**Films that contain oxygen compared by band gap and surface energy**

Quantum ESPRESSO calculations with PBE gave the band gap and surface energy of the 11 films that contain oxygen in the table.

| crystal | crystal structure | film | band gap (eV) | surface energy (J/m²) |
|---|---|---|---|---|
| Cd2As2O7(110) | C2/m | 16.7 Å | 1.73 | 0.35 |
| TiRuO4(010) | Cmmm | 13.3 Å | 0.00 | 0.49 |
| MnO(001) | rock salt | 6.7 Å | 0.00 | 0.53 |
| SrBiBrO2(100) | Cmcm | 11.7 Å | 1.53 | 0.78 |
| LuNbO4(001) | P2/c | 5.2 Å | 3.89 | 0.79 |
| SiO2(10-10) | R32 | 4.6 Å | 3.68 | 1.06 |
| GePbO4(010) | Cmmm | 3.4 Å | 0.00 | 1.09 |
| ScGaIn2O6(11-20) | P-6m2 | 5.1 Å | 1.57 | 1.13 |
| Ga2CO(11-20) | P3m1 | 5.0 Å | 0.00 | 1.18 |
| MgZnO2(11-20) | R-3m | 9.1 Å | 1.11 | 1.67 |
| TiO(10-10) | P-62m | 16.0 Å | 0.00 | 1.92 |

No consistent trend links surface energy and band gap in these data. Although SrBiBrO2(100) and LuNbO4(001) almost match in surface energy, at 0.78 J/m² and 0.79 J/m², their band gaps differ clearly, at 1.53 eV and 3.89 eV.